# Calculated density and lattice parameter a of crystals of the CsCl type

Using PBEsol in VASP, density and lattice parameter a were calculated for 17 crystals of the CsCl type, and the table gives the results. The mean atomic mass is not a result of the calculations but follows directly from the formula.

| crystal | density (g/cm³) | mean atomic mass (u) | a (Å) |
|---|---|---|---|
| LaTl | 9.50 | 171.6 | 3.92 |
| BiAs | 9.85 | 142.0 | 3.63 |
| LuPd | 11.94 | 140.7 | 3.39 |
| CdTe | 7.83 | 120.0 | 3.71 |
| PbO | 11.77 | 111.6 | 3.16 |
| InAg | 9.24 | 111.3 | 3.42 |
| NbTe | 9.44 | 110.3 | 3.38 |
| TaSi | 11.36 | 104.5 | 3.13 |
| GaSb | 7.20 | 95.7 | 3.54 |
| ZnAg | 9.48 | 86.6 | 3.12 |
| CuPd | 10.85 | 85.0 | 2.96 |
| NbP | 7.04 | 61.9 | 3.08 |
| CaSe | 4.24 | 59.5 | 3.60 |
| AlCo | 6.34 | 43.0 | 2.82 |
| GaN | 7.06 | 41.9 | 2.70 |
| TiB | 4.63 | 29.3 | 2.76 |
| BeS | 2.82 | 20.5 | 2.89 |

The lattice parameter a is largest for LaTl (3.92 Å) and smallest for GaN (2.70 Å). A tendency is clear: where the mean atomic mass is higher, the lattice parameter a is mostly larger too. Compare PbO with CaSe: PbO has the higher mean atomic mass, 111.6 u against 59.5 u, and still its lattice parameter a (3.16 Å) is smaller than that of CaSe (3.60 Å).